For 8 crystals of four elements, the table lists the effective electron mass, density and mean nearest-neighbour distance as computed with PBEsol. I ran all calculations in VASP.

| crystal | electron mass (mₑ) | density (g/cm³) | mean nearest-neighbour distance (Å) |
|---|---|---|---|
| Zr3HfPb4O12 (I4mm) | 0.32 | 8.54 | 2.13 |
| Mg3Pb3SeS5 (P3m1) | 0.36 | 5.89 | 2.74 |
| LiAgSe3C (Cc) | 1.82 | 4.88 | 2.10 |
| Mg3HgTe3S (Pmm2) | 0.15 | 4.63 | 2.63 |
| YAlB2N4 (P3m1) | 1.59 | 4.22 | 1.71 |
| Zn3Be2TeS4 (R3m) | 0.21 | 4.16 | 2.25 |
| Na5Li3HfO6 (R3) | 0.46 | 3.86 | 2.08 |
| Cs2MnH3F3 (Fmm2) | 2.14 | 3.73 | 1.99 |

I observe a tendency for the effective electron mass to decrease as the mean nearest-neighbour distance increases, with some exceptions. Compare Mg3Pb3SeS5 and Zn3Be2TeS4. The mean nearest-neighbour distance of Mg3Pb3SeS5 is larger (2.74 Å against 2.25 Å), but its effective electron mass is larger (0.36 mₑ against 0.21 mₑ), contrary to the tendency. In terms of mean nearest-neighbour distance, Mg3Pb3SeS5 (2.74 Å) and YAlB2N4 (1.71 Å) mark the two ends of the set. Although the mean nearest-neighbour distance of Zr3HfPb4O12 (2.13 Å) is close to that of LiAgSe3C (2.10 Å), their effective electron masses differ markedly, at 0.32 mₑ and 1.82 mₑ. Whether all of these crystals can actually be made is not addressed by the calculations, and some of them exist only on paper.